Computed volume per atom and density for a set of crystals of space group I4/mmm

Calculated values of the volume per atom and density are presented for 13 crystals of space group I4/mmm. The calculations were carried out with SIESTA 5.4.2 at the AM05 level. The mean atomic mass is not a calculated quantity but follows directly from the chemical formula.

| crystal | volume per atom (Å³) | density (g/cm³) | mean atomic mass (u) |
|---|---|---|---|
| Li2SiN2 | 14.3 | 1.6 | 14 |
| Al | 15.9 | 2.8 | 27 |
| SrLi2Nb2O7 | 11.9 | 4.6 | 33 |
| BaZn2As2 | 22.3 | 6.2 | 84 |
| CaPd2P2 | 16.3 | 6.4 | 63 |
| SrPd2P2 | 17.2 | 7.0 | 72 |
| Ba3Pb2O7 | 17.3 | 7.5 | 78 |
| Zr2Nb2N3 | 12.6 | 7.7 | 59 |
| LaNi2Ge2 | 16.9 | 7.9 | 80 |
| InNi3 | 12.4 | 9.7 | 73 |
| Pb4As | 28.7 | 10.4 | 181 |
| Hf3C2N | 12.0 | 13.3 | 96 |
| Hf2Hg | 20.6 | 15.0 | 186 |

A higher density is, for the most part, accompanied by a higher mean atomic mass. Zr2Nb2N3 and BaZn2As2 run counter to this tendency. The density of Zr2Nb2N3 (7.7 g/cm³) exceeds that of BaZn2As2 (6.2 g/cm³), whereas the mean atomic mass of Zr2Nb2N3 (59 u) is lower than that of BaZn2As2 (84 u). BaZn2As2 has the heavier atoms yet the lower density, a result attributable to its volume per atom of 22.3 Å³, compared with 12.6 Å³ for Zr2Nb2N3. Across the table, the density spans from 1.6 g/cm³ in Li2SiN2 up to 15.0 g/cm³ in Hf2Hg.